Minimum direct gaps across crystals that contain indium

The table below collects the minimum direct gaps for 10 crystals that contain indium, computed with LDA in PySCF 2.15.1. These calculations start from structures relaxed earlier with another method, namely PBE+D3(BJ). As for the mean atomic mass, that's read straight off the formula rather than computed.

```
crystal     structure  minimum direct gap (eV)  mean atomic mass (u)
InBiTeSe2         R3m                      0.4                121.87
InTe         P6_3/mmc                      0.1                121.21
InSe         P6_3/mmc                      0.2                 96.90
In4Se3S          P3m1                      0.2                 91.03
In2SeS          P-6m2                      0.2                 85.17
In3SbSe4S2         Cm                      0.6                 84.62
In2Se2S            Cm                      0.5                 83.93
Ga3InSe4         P3m1                      0.4                 79.98
InS          P6_3/mmc                      0.5                 73.44
ScInO3           P3m1                      1.1                 41.55
```

On the whole, minimum direct gap and mean atomic mass pull in opposite directions, in the sense that crystals whose minimum direct gap is larger mostly have a lower mean atomic mass. Take InBiTeSe2 and In4Se3S, though. The minimum direct gap of InBiTeSe2 is larger, 0.4 eV to 0.2 eV, but its mean atomic mass, at 121.87 u, is higher than the 91.03 u of In4Se3S. If you put In3SbSe4S2 next to Ga3InSe4, you see the tendency fail again. The minimum direct gap of In3SbSe4S2 is larger (0.6 eV against 0.4 eV), but its mean atomic mass (84.62 u) is higher than that of Ga3InSe4 (79.98 u). Of all the crystals here, ScInO3 gives the largest minimum direct gap, 1.1 eV, and InTe the smallest minimum direct gap, 0.1 eV. Here is a group trend. Moving one element down its column of the periodic table, the minimum direct gap drops each time: InS 0.5 eV, InSe 0.2 eV, InTe 0.1 eV.